Here we list 7 crystals that contain rhodium together with their density and mean nearest-neighbour distance. The values are results of PET-OMAD-S+D3(BJ) calculations that we run in UPET. The mean atomic mass is not a calculated result. It follows from the formula.

| crystal | structure | density (g/cm³) | mean atomic mass (u) | mean nearest-neighbour distance (Å) |
|---|---|---|---|---|
| Li2ScRhO4 | P-3m1 | 3.999 | 28.22 | 1.83 |
| Li2GaRhO4 | P-3m1 | 4.713 | 31.31 | 1.82 |
| Li2InRhO4 | P-3m1 | 5.011 | 36.95 | 1.84 |
| Rh2O3 | R-3c | 8.212 | 50.76 | 2.01 |
| TiRhAs | half-Heusler | 7.807 | 75.23 | 2.50 |
| ZrRhAs | half-Heusler | 8.360 | 89.69 | 2.59 |
| HfRhAs | half-Heusler | 11.181 | 118.77 | 2.58 |

- The mean nearest-neighbour distance ranges from 1.82 Å for Li2GaRhO4 to 2.59 Å for ZrRhAs.
- Most crystals that have a higher mean atomic mass also show a larger mean nearest-neighbour distance.
- One departure is seen for Li2GaRhO4, whose mean atomic mass of 31.31 u is higher than the 28.22 u of Li2ScRhO4, while its mean nearest-neighbour distance of 1.82 Å is smaller than the 1.83 Å of Li2ScRhO4.
- The series TiRhAs 2.50 Å, ZrRhAs 2.59 Å, HfRhAs 2.58 Å replaces one element by the next one down its group, yet the mean nearest-neighbour distance follows no steady trend.